Overview of maximum atomic spin moment and degree of spin polarisation near the Fermi level for crystals of space group R-3m

I've put the maximum atomic spin moment and degree of spin polarisation near the Fermi level of 8 crystals of space group R-3m into the table below. The figures come from vdW-DF-C09 calculations run in SIESTA 5.4.2. These calculations start from structures relaxed earlier with PBEsol.

```
crystal   max. spin moment of an atom (μB)  degree of spin polarisation (%)
RbKCo2O3                             1.050                               22
MnW3                                 1.365                               37
CoNi6Pd                              1.846                               68
In2Fe3                               2.007                               48
FeW3                                 2.101                               29
FePd                                 2.881                               68
RbKCr2O3                             3.186                               56
InFe2O4                              3.844                               89
```

Of all the crystals here, InFe2O4 has the highest degree of spin polarisation near the Fermi level (89 %) and RbKCo2O3 the lowest (22 %). The table suggests that the maximum atomic spin moment tends to be larger in crystals whose degree of spin polarisation near the Fermi level is higher, at least as a rule. The trend breaks down for CoNi6Pd and FeW3. Although CoNi6Pd has the higher degree of spin polarisation near the Fermi level of the two (68 % and 29 %), its maximum atomic spin moment is smaller than that of FeW3 (1.846 μB and 2.101 μB).